## Crystals that contain silver and their calculated maximum atomic spin moment, mean nearest-neighbour distance and density

We used VASP with PBE to calculate the maximum atomic spin moment, mean nearest-neighbour distance and density of 9 crystals that contain silver, and the table summarizes what came out.

| crystal | structure | max. spin moment of an atom (μB) | mean nearest-neighbour distance (Å) | density (g/cm³) |
|---|---|---|---|---|
| Ce2InCoAg | Pmc2_1 | 0.14 | 2.7354 | 8.2 |
| K2MnAgF6 | Fm-3m | 3.77 | 2.2244 | 3.6 |
| AgIr | P4/mmm | 0.66 | 2.6926 | 15.5 |
| Cd3CoCu3Ag | P4mm | 1.42 | 2.6818 | 9.0 |
| CoAg | Pmmn | 1.79 | 2.6487 | 9.5 |
| Co5CuAg6 | P3m1 | 1.86 | 2.6272 | 9.5 |
| NiAgO2 | P6_3/mmc | 0.72 | 2.0019 | 7.0 |
| CoCuAg2 | P-6m2 | 1.80 | 2.7539 | 9.5 |
| CoAg3 | Pmm2 | 1.80 | 2.7831 | 9.8 |

The maximum atomic spin moment is largest for K2MnAgF6 (3.77 μB) and smallest for Ce2InCoAg (0.14 μB). We see no clear connection between the maximum atomic spin moment and the mean nearest-neighbour distance among these crystals.

These calculations do not establish that all the crystals can be made, and some of them exist only on paper.